**Crystals of three elements: maximum lasting d-shell moment and maximum instantaneous d-shell moment**

This table holds calculated maximum lasting d-shell moment and maximum instantaneous d-shell moment for 17 crystals of three elements. The method was PBEsol+DMFT, and the program w2dynamics. The structures used were those relaxed previously with PBEsol, a separate method. DMFT describes the paramagnet at 600 K. Unlike the other columns, the mean atomic mass was not calculated but derived from the formula.

```
crystal            max. lasting moment of a d shell (μB)  mean atomic mass (u)  max. instantaneous moment of a d shell (μB)
TiMnF6 (R-3)                                       4.893                  27.1                                          4.9
NbV3C4 (Pm-3m)                                     0.159                  36.7                                          1.7
NbVN2 (P3m1)                                       0.298                  43.0                                          1.8
CdCo3O4 (Pm-3m)                                    2.887                  44.2                                          2.9
HfV3C4 (Pm-3m)                                     0.153                  47.4                                          1.7
FeCoSi (P-3m1)                                     2.334                  47.6                                          2.6
BaMn2Al2 (I4/mmm)                                  3.366                  60.2                                          3.5
CrCoGe (P6_3/mmc)                                  2.198                  61.2                                          2.8
Co3NiCu4 (Pm)                                      1.233                  61.2                                          1.7
FeNi2Pd (P4/mmm)                                   2.716                  69.9                                          2.9
Co2NiAg (P4/mmm)                                   1.470                  71.1                                          1.8
MnNiSn (P6_3/mmc)                                  3.233                  77.4                                          3.4
CoNi3Ag4 (R3m)                                     1.610                  83.3                                          1.9
Fe2CoPt (I4/mmm)                                   2.107                  91.4                                          2.5
MnCo2Pb (Heusler)                                  3.598                  95.0                                          3.7
CaMn2Bi2 (P-3m1)                                   3.856                 113.6                                          3.9
Cr2Pd3Pt3 (Fmmm)                                   3.645                 126.1                                          3.9
```

- Among these crystals the maximum lasting d-shell moment is largest for TiMnF6 (4.893 μB) and smallest for HfV3C4 (0.153 μB).
- In general, the maximum lasting d-shell moment is larger where the maximum instantaneous d-shell moment is larger.
- Compared with Co3NiCu4, NbVN2 has a larger maximum instantaneous d-shell moment, 1.8 μB against 1.7 μB. Its maximum lasting d-shell moment, however, is smaller: 0.298 μB against 1.233 μB.
- A mean maximum lasting d-shell moment of 0.203 μB is found for the 3 crystals that contain vanadium, and one of 2.796 μB for the others.